## The distance to the site's neighbours and change in volume per atom of point defects in crystals that contain hydrogen

Using SevenNet-0 in SevenNet 0.13.0, I worked out the distance to the site's neighbours and change in volume per atom for 7 point defects in crystals that contain hydrogen, and these calculated values make up the table below.

| crystal | crystal structure | defect | mean distance to neighbours (Å) | change in volume (%) |
|---|---|---|---|---|
| CsPH2O4 | P2_1/m | Si-doped, cell of 32 atoms | 1.6395 | 2.85 |
| LiH | rock salt | 3.7% Ni | 1.7239 | 0.37 |
| AlHO2 | Pa-3 | F-doped, cell of 32 atoms | 1.4036 | 3.51 |
| SrHF | I-4m2 | O-doped, +0.75% biaxial strain in the (001) plane, cell of 24 atoms | 2.4396 | −0.06 |
| ZrH2 | I4/mmm | N-doped, cell of 48 atoms | 2.1704 | 1.73 |
| CaMgFeH6 | F-43m | Al-doped, cell of 36 atoms | 1.6985 | 5.38 |
| CaNiH3 | cubic perovskite | Pb-doped, cell of 40 atoms | 2.6412 | −0.18 |

Looking at the distance to the site's neighbours, the two ends of the range are Pb-doped CaNiH3 at 2.6412 Å and F-doped AlHO2 at 1.4036 Å. There is a general tendency for the change in volume per atom to be smaller where the distance to the site's neighbours is larger. One exception concerns N-doped ZrH2 and LiH with 3.7% Ni. The distance to the site's neighbours is larger for N-doped ZrH2 (2.1704 Å) than for LiH with 3.7% Ni (1.7239 Å), while the change in volume per atom of N-doped ZrH2, at 1.73 %, is larger than that of LiH with 3.7% Ni, at 0.37 %. With nearly equal distance to the site's neighbours, 1.7239 Å for LiH with 3.7% Ni and 1.6985 Å for Al-doped CaMgFeH6, the two crystals still have a clearly different change in volume per atom, 0.37 % and 5.38 %.